Computed work function and energy above the bulk of selected sheets that contain chlorine

We calculated the work function and energy above the bulk of 8 sheets that contain chlorine with rev-vdW-DF2, using VASP 6.6.1. The table shows the results.

| crystal | form | work function (eV) | energy above the bulk (J/m²) |
|---|---|---|---|
| In2SbCl | 2 layers | 4.8 | 0.057 |
| MnFeCl4 | single layer | 5.8 | 0.218 |
| VClO | single layer | 5.4 | 0.222 |
| YCl | 3 layers | 5.0 | 0.231 |
| FeCl2 | single layer | 5.7 | 0.236 |
| TiCl3 | 2 layers | 5.4 | 0.237 |
| GaCCl | 2 layers | 6.1 | 0.238 |
| FeNiCl4 | 2 layers | 5.9 | 0.248 |

Crystals with a higher energy above the bulk mostly have a larger work function as well. TiCl3 and MnFeCl4 break the pattern. The energy above the bulk is 0.237 J/m² for TiCl3 and 0.218 J/m² for MnFeCl4, yet the work function of TiCl3, 5.4 eV, is smaller than the 5.8 eV of MnFeCl4. Among these crystals, the energy above the bulk is highest for FeNiCl4 (0.248 J/m²) and lowest for In2SbCl (0.057 J/m²).